The table below lists the net spin moments per atom of 18 crystals of three elements, which I calculated with r2SCAN+rVV10 in the unnamed plane-wave code. The mean atomic mass follows from the formula alone and is not a result of the calculations.

| crystal | structure | net moment per atom (μB) | mean atomic mass (u) |
|---|---|---|---|
| MnAuSb | P4/nmm | 1.478 | 124.56 |
| MnSnO3 | R-3 | 1.000 | 44.33 |
| Mn2As2O7 | C2/m | 0.909 | 33.79 |
| V2Mn2O7 | C2/m | 0.909 | 29.43 |
| Sr2FeO3 | Immm | 0.664 | 46.51 |
| TiMn2B6 | R-3m | 0.661 | 24.73 |
| Ca3MnO4 | P4/mmm | 0.625 | 29.90 |
| TaCrO4 | I4_1md | 0.500 | 49.49 |
| MnSnSe4 | C2/m | 0.493 | 81.59 |
| V2CrRh5 | Cm | 0.390 | 83.55 |
| Be3CoO4 | I-42m | 0.375 | 18.75 |
| TiCoCl6 | R3 | 0.375 | 39.94 |
| ZrCoF6 | Fm-3m | 0.375 | 33.02 |
| BaCo2O3 | Cmmm | 0.358 | 50.53 |
| ZrNiF6 | Fm-3m | 0.250 | 32.99 |
| VSnO4 | Cmmm | 0.167 | 38.94 |
| NiAsO4 | I4_1md | 0.167 | 32.94 |
| InMoO4 | Cmmm | 0.167 | 45.79 |

Separating the 7 crystals that contain manganese from the rest gives mean net spin moments per atom of 0.868 μB and 0.344 μB, respectively. The mean atomic mass and the net spin moment per atom do not appear to be related in any clear way here.